## Summary of density of states near the Fermi level, change in volume per atom and distance to the site's neighbours in point defects in crystals that contain palladium

The table lists density of states near the Fermi level, change in volume per atom and distance to the site's neighbours for 6 point defects in crystals that contain palladium, calculated with PBEsol in VASP.

```
crystal,crystal structure,defect,DOS within 0.4 eV of the Fermi level (states/eV per atom),change in volume (%),mean distance to neighbours (Å)
Pd2Si,P-62m,16.7% Ge,0.22,1.06,2.626
PdPtSi2,Pmn2_1,25% Ga,0.23,1.18,2.625
PdPtTe2,Pmmm,12.5% Ag,0.24,1.14,2.713
NiPd2PtSi4,Pm,12.5% Au,0.30,0.95,2.706
AlPd,CsCl type,"Sc-doped, cell of 32 atoms",0.33,1.50,2.706
SrPd2,cubic Laves,12.5% Ba,0.44,0.71,3.288
```

Where the distance to the site's neighbours is larger, the density of states near the Fermi level is usually higher too. An exception: PdPtTe2 with 12.5% Ag has the larger distance to the site's neighbours (2.713 Å against 2.706 Å for Sc-doped AlPd) but a lower density of states near the Fermi level (0.24 states/eV per atom against 0.33 states/eV per atom).